Computed ionisation energy and band gap for a set of films with (001) faces

Using GPAW 26.7.0 at the PBE level, the ionisation energy and band gap were computed for 8 films with (001) faces, and the table below reports them.

| crystal | crystal structure | film | ionisation energy (eV) | band gap (eV) |
|---|---|---|---|---|
| GeO2(001) | – | 9 Å, O at the surface | 8.07 | 1.9 |
| TiO2(001) | P2_1/c | 10.0 Å | 7.63 | 2.7 |
| Bi2Se3(001) | Pnma | 11.4 Å | 5.52 | 1.3 |
| HfO2(001) | – | 8 Å, Hf at the surface | 5.21 | 3.2 |
| KSbSe2(001) | P2/c | 18.8 Å | 4.91 | 1.1 |
| SiGe2(001) | Cmcm | 6.6 Å, H-capped | 4.60 | 0.8 |
| PbS(001) | rock salt | 12.0 Å | 4.49 | 1.3 |
| ZnBi(001) | Pbca | 8.5 Å | 4.11 | 0.3 |

Looking at the band gap column, HfO2(001) stands at the top with 3.2 eV, whereas ZnBi(001), at 0.3 eV, has the smallest band gap of the table. Across the table, crystals with a larger band gap mostly have a higher ionisation energy as well, although the link is not strict. One exception is HfO2(001) compared with GeO2(001). Although the band gap of HfO2(001) is larger, at 3.2 eV against 1.9 eV, its ionisation energy of 5.21 eV is lower than the 8.07 eV of GeO2(001).